# Calculated surface energy and mean nearest-neighbour distance of films with (10-11) faces that contain oxygen

The table lists the surface energy and mean nearest-neighbour distance of 11 films with (10-11) faces that contain oxygen. All values were calculated with rigid-ion Morse in LAMMPS 22 Jul 2025.

```json
[
  {"crystal": "MgSiO3(10-11)", "crystal structure": "R-3", "film": "8.0 Å", "surface energy (J/m²)": 1.70, "mean nearest-neighbour distance (Å)": 1.685},
  {"crystal": "Al2O3(10-11)", "crystal structure": "R-3c", "film": "5.9 Å", "surface energy (J/m²)": 2.23, "mean nearest-neighbour distance (Å)": 1.769},
  {"crystal": "TiO2(10-11)", "crystal structure": "P6_222", "film": "3.9 Å", "surface energy (J/m²)": 1.07, "mean nearest-neighbour distance (Å)": 1.820},
  {"crystal": "TiZnO3(10-11)", "crystal structure": "R-3", "film": "8.4 Å", "surface energy (J/m²)": 1.67, "mean nearest-neighbour distance (Å)": 1.851},
  {"crystal": "TiNiO3(10-11)", "crystal structure": "R-3", "film": "8.4 Å", "surface energy (J/m²)": 1.77, "mean nearest-neighbour distance (Å)": 1.858},
  {"crystal": "ZrGe2O6(10-11)", "crystal structure": "P-31m", "film": "12.4 Å", "surface energy (J/m²)": 1.96, "mean nearest-neighbour distance (Å)": 1.861},
  {"crystal": "ZnGeO3(10-11)", "crystal structure": "R-3", "film": "4.1 Å", "surface energy (J/m²)": 1.22, "mean nearest-neighbour distance (Å)": 1.866},
  {"crystal": "MgGeO3(10-11)", "crystal structure": "R-3", "film": "4.1 Å", "surface energy (J/m²)": 1.36, "mean nearest-neighbour distance (Å)": 1.875},
  {"crystal": "ZnSnO3(10-11)", "crystal structure": "R-3", "film": "8.8 Å", "surface energy (J/m²)": 2.50, "mean nearest-neighbour distance (Å)": 1.962},
  {"crystal": "Sc2O3(10-11)", "crystal structure": "R-3c", "film": "8.9 Å", "surface energy (J/m²)": 2.12, "mean nearest-neighbour distance (Å)": 2.038},
  {"crystal": "CaSnO3(10-11)", "crystal structure": "R-3", "film": "9.1 Å", "surface energy (J/m²)": 1.64, "mean nearest-neighbour distance (Å)": 2.044}
]
```

We find no clear link between the surface energy and the mean nearest-neighbour distance here.